Here are the density and mean nearest-neighbour distance I calculated for 7 crystals of space group R-3c, using SevenNet-0 as implemented in SevenNet 0.13.0. Unlike the other columns, the mean atomic mass was not calculated but simply taken from the formula.

| crystal | density (g/cm³) | mean nearest-neighbour distance (Å) | mean atomic mass (u) |
|---|---|---|---|
| LaNiO3 | 7.0 | 2.0649 | 49.1 |
| LaCrO3 | 6.5 | 2.0893 | 47.8 |
| TeO3 | 6.0 | 1.9521 | 43.9 |
| CdCO3 | 4.8 | 1.5064 | 34.5 |
| ZnCO3 | 4.2 | 1.4668 | 25.1 |
| MnCO3 | 3.5 | 1.4848 | 23.0 |
| NaNO3 | 2.2 | 1.5016 | 17.0 |

The order by mean atomic mass and the order by density are identical for every crystal in the table. LaNiO3 comes out with the highest density in the table (7.0 g/cm³), and NaNO3 with the lowest density (2.2 g/cm³).